Minimum optical phonon frequency, maximum zone-centre phonon frequency without LO shift and mean nearest-neighbour distance of crystals of space group Pa-3

The minimum optical phonon frequency, maximum zone-centre phonon frequency without LO shift and mean nearest-neighbour distance shown for the following 19 crystals of space group Pa-3 were obtained by calculation, with PET-MAD-S 1.6 as the method and UPET as the code.

```
crystal,min. optical phonon at Γ (cm⁻¹),"max. phonon at Γ, no LO shift (cm⁻¹)",mean nearest-neighbour distance (Å)
PdTe2,51.92,136.6,2.79
PtBi2,41.54,138.1,2.80
AuSb2,39.83,152.3,2.81
PdSb2,54.99,181.4,2.71
PtSb2,68.77,196.7,2.70
WAs2,-124.41,200.0,2.55
PdSe2,68.99,227.4,2.46
PtAs2,96.76,279.4,2.44
GeS2,33.10,300.9,2.45
SnS2,61.82,319.4,2.59
HfS2,-54.83,367.2,2.56
PtP2,118.72,458.8,2.25
PdS2,86.27,470.0,2.20
CdS2,55.75,483.9,2.29
HgS2,14.38,491.4,2.29
ZnS2,78.70,503.9,2.22
HgO2,45.85,866.4,1.77
ZnO2,129.22,880.5,1.69
CdO2,85.93,903.0,1.75
```

Of all entries, ZnO2 shows the smallest mean nearest-neighbour distance, 1.69 Å, while AuSb2 shows the largest, 2.81 Å. Crystals with a larger mean nearest-neighbour distance tend to have a lower maximum zone-centre phonon frequency without LO shift.

One exception is SnS2. Its mean nearest-neighbour distance of 2.59 Å is larger than the 2.46 Å of PdSe2, but its maximum zone-centre phonon frequency without LO shift, 319.4 cm⁻¹, is higher than that of PdSe2, 227.4 cm⁻¹. In the series ZnO2 1.69 Å, CdO2 1.75 Å, HgO2 1.77 Å, only one element changes, moving down its group, and the mean nearest-neighbour distance rises at each step. When reading the phonon frequencies in this table, treat a negative value as an imaginary frequency. It indicates that this form of the structure is not stable.